The following values of ionisation energy, electron affinity and band gap for 10 films that contain tin are calculated, not measured. The calculations used WC as implemented in SIESTA. These calculations start from structures that had already been relaxed with PBEsol.

```json
[
  {"crystal": "SnC(110)", "crystal structure": "zinc blende", "film": "8.9 Å, H-capped", "ionisation energy (eV)": 4.4, "electron affinity (eV)": 2.701, "band gap (eV)": 1.7},
  {"crystal": "Ge5Sn(010)", "crystal structure": "Imm2", "film": "12.4 Å, H-capped", "ionisation energy (eV)": 4.1, "electron affinity (eV)": 3.795, "band gap (eV)": 0.3},
  {"crystal": "Si2Ge3Sn(11-20)", "crystal structure": "P3m1", "film": "8.1 Å, H-capped", "ionisation energy (eV)": 4.5, "electron affinity (eV)": 3.268, "band gap (eV)": 1.2},
  {"crystal": "SiGe2Sn(11-20)", "crystal structure": "P3m1", "film": "8.2 Å, H-capped", "ionisation energy (eV)": 4.6, "electron affinity (eV)": 3.222, "band gap (eV)": 1.4},
  {"crystal": "Si4GeSn(010)", "crystal structure": "Cm", "film": "6.0 Å, H-capped", "ionisation energy (eV)": 4.8, "electron affinity (eV)": 3.337, "band gap (eV)": 1.4},
  {"crystal": "Ge3Sn(110)", "crystal structure": "C2/m", "film": "8.0 Å, H-capped", "ionisation energy (eV)": 4.7, "electron affinity (eV)": 3.522, "band gap (eV)": 1.1},
  {"crystal": "Ge2Sn(11-20)", "crystal structure": "P3m1", "film": "8.5 Å, H-capped", "ionisation energy (eV)": 4.4, "electron affinity (eV)": 3.571, "band gap (eV)": 0.8},
  {"crystal": "CdSnTe2(11-20)", "crystal structure": "R-3m", "film": "4.4 Å", "ionisation energy (eV)": 4.9, "electron affinity (eV)": 4.028, "band gap (eV)": 0.8},
  {"crystal": "Si3Sn(11-20)", "crystal structure": "R3m", "film": "6.0 Å, H-capped", "ionisation energy (eV)": 4.7, "electron affinity (eV)": 3.348, "band gap (eV)": 1.4},
  {"crystal": "CdSnP2(11-20)", "crystal structure": "P3m1", "film": "8.3 Å", "ionisation energy (eV)": 5.1, "electron affinity (eV)": 4.392, "band gap (eV)": 0.7}
]
```

Crystals with a larger band gap generally have a smaller electron affinity, though not without exception. The tendency does not hold for Si3Sn(11-20) and Si2Ge3Sn(11-20). Although Si3Sn(11-20) has a larger band gap (1.4 eV, against 1.2 eV for Si2Ge3Sn(11-20)), its electron affinity of 3.348 eV is larger than the 3.268 eV of Si2Ge3Sn(11-20). Among the 4 crystals that contain silicon, the band gap averages 1.3 eV. Among the remaining crystals it averages 0.9 eV.